# Table of band gaps for crystals that contain fluorine

For 10 crystals that contain fluorine, I calculated the band gaps with r2SCAN+rVV10 in the unnamed plane-wave code. The results are in the table below. The mean atomic mass follows from the formula alone and was not calculated.

| crystal | structure | band gap (eV) | mean atomic mass (u) |
|---|---|---|---|
| MnF2 | CdI2 type | 2.22 | 30.98 |
| CsPbF3 | cubic perovskite | 3.04 | 79.42 |
| TlF | Pbcm | 3.16 | 111.69 |
| PbF2 | Pnma | 4.64 | 81.73 |
| ScOF | P4/nmm | 4.93 | 26.65 |
| InF3 | R-3c | 5.12 | 42.95 |
| SrMgF4 | Cmc2_1 | 7.74 | 31.32 |
| KF | Pm-3m | 7.85 | 29.05 |
| CaF2 | fluorite | 7.97 | 26.02 |
| BeF2 | P3_121 | 9.46 | 15.67 |

- Of the crystals in the table, BeF2 has the largest band gap, at 9.46 eV, and MnF2 has the smallest band gap, at 2.22 eV.
- Crystals with a larger band gap tend, on the whole, to have a lower mean atomic mass.
- For PbF2 and MnF2 the tendency is reversed. The band gap is 4.64 eV for PbF2 and 2.22 eV for MnF2, while the mean atomic mass is 81.73 u and 30.98 u, so that the mean atomic mass of PbF2 is higher despite its larger band gap.